**Calculated volume per atom, minimum optical phonon frequency and bulk modulus of crystals that contain zirconium**

To get a feel for how such data can be read, we start from a table of 11 crystals that contain zirconium. Their volume per atom, minimum optical phonon frequency and bulk modulus were calculated with EAM in LAMMPS 22 Jul 2025. The mean atomic mass in the table is not a result of the calculations. It follows directly from the chemical formula.

```json
[
  {"crystal": "Mg7Zr", "structure": "Fm-3m", "volume per atom (Å³)": 21.9, "min. optical phonon at Γ (cm⁻¹)": 94.69, "bulk modulus (GPa)": 52, "mean atomic mass (u)": 33},
  {"crystal": "ZrCu6W", "structure": "Pmm2", "volume per atom (Å³)": 13.1, "min. optical phonon at Γ (cm⁻¹)": 61.81, "bulk modulus (GPa)": 101, "mean atomic mass (u)": 82},
  {"crystal": "MgZr2Ti", "structure": "P4/mmm", "volume per atom (Å³)": 21.1, "min. optical phonon at Γ (cm⁻¹)": 92.37, "bulk modulus (GPa)": 102, "mean atomic mass (u)": 64},
  {"crystal": "ZrTiCu2", "structure": "P4mm", "volume per atom (Å³)": 15.3, "min. optical phonon at Γ (cm⁻¹)": 42.49, "bulk modulus (GPa)": 119, "mean atomic mass (u)": 67},
  {"crystal": "ZrTiCu2", "structure": "P4/mmm", "volume per atom (Å³)": 15.3, "min. optical phonon at Γ (cm⁻¹)": 155.56, "bulk modulus (GPa)": 119, "mean atomic mass (u)": 67},
  {"crystal": "Zr2Ta", "structure": "P3m1", "volume per atom (Å³)": 21.2, "min. optical phonon at Γ (cm⁻¹)": 50.62, "bulk modulus (GPa)": 130, "mean atomic mass (u)": 121},
  {"crystal": "ZrNi3", "structure": "Cu3Au type", "volume per atom (Å³)": 12.8, "min. optical phonon at Γ (cm⁻¹)": 130.37, "bulk modulus (GPa)": 134, "mean atomic mass (u)": 67},
  {"crystal": "ZrCo2", "structure": "cubic Laves", "volume per atom (Å³)": 13.9, "min. optical phonon at Γ (cm⁻¹)": 105.13, "bulk modulus (GPa)": 162, "mean atomic mass (u)": 70},
  {"crystal": "Zr2FePd3", "structure": "R-3m", "volume per atom (Å³)": 16.7, "min. optical phonon at Γ (cm⁻¹)": 48.82, "bulk modulus (GPa)": 202, "mean atomic mass (u)": 93},
  {"crystal": "Zr4Fe3Mo5", "structure": "C2/m", "volume per atom (Å³)": 16.4, "min. optical phonon at Γ (cm⁻¹)": 98.77, "bulk modulus (GPa)": 205, "mean atomic mass (u)": 84},
  {"crystal": "ZrMo2", "structure": "cubic Laves", "volume per atom (Å³)": 18.1, "min. optical phonon at Γ (cm⁻¹)": 124.52, "bulk modulus (GPa)": 227, "mean atomic mass (u)": 94}
]
```

If we sort the table by bulk modulus, ZrMo2 comes out on top with 227 GPa, and Mg7Zr sits at the bottom with 52 GPa. As a rule of thumb for this table, a higher bulk modulus mostly comes with a higher mean atomic mass, even if not every pair of crystals follows it.

We should not expect the rule to hold for every pair. For ZrNi3 and ZrCu6W, the bulk modulus values are 134 GPa and 101 GPa, so ZrNi3 has the higher one, but the mean atomic mass values are 67 u and 82 u, and the mean atomic mass of ZrNi3 is lower. A second exception comes from Zr4Fe3Mo5 and Zr2Ta. Of the two, Zr4Fe3Mo5 has the higher bulk modulus, 205 GPa against 130 GPa, yet its mean atomic mass of 84 u is lower than the 121 u of Zr2Ta.